# Density of states near the Fermi level and Fermi velocity of crystals of two elements

For 17 crystals of two elements, density of states near the Fermi level and Fermi velocity as calculated with WC+SOC using FLEUR MaX-R8.1. Structures were relaxed beforehand with r2SCAN. The mean atomic mass is not calculated but taken from the formula.

```
crystal,structure,DOS within 0.2 eV of the Fermi level (states/eV per atom),mean atomic mass (u),mean Fermi velocity (×10⁵ m/s)
PtRu,P4/mmm,1.405,148.07,4.370
CuPt2,I4/mmm,1.002,151.24,3.515
TiAl,P4/mmm,0.919,37.42,3.658
AlMo,Cmmm,0.581,61.47,6.489
InNi,CsCl type,0.466,86.76,7.426
NbAl,Cmmm,0.461,59.94,5.471
MoP,WC type,0.409,63.46,5.980
AuSi,NiAs type,0.396,112.53,8.294
TaAl,Cmmm,0.345,103.97,5.627
AuSn,NiAs type,0.336,157.84,11.062
NbP,WC type,0.312,61.94,2.970
InAg3,Cu3Au type,0.300,109.61,12.285
InCu3,Cu3Au type,0.290,76.36,11.464
CuAg2,I4/mmm,0.288,93.10,10.432
CdO,rock salt,0.235,64.20,2.293
NbN,NiAs type,0.211,53.46,4.426
WC,WC type,0.157,97.93,4.821
```

In this table, Fermi velocity does not follow density of states near the Fermi level in any clear way. The highest density of states near the Fermi level belongs to PtRu at 1.405 states/eV per atom, the lowest density of states near the Fermi level to WC at 0.157 states/eV per atom.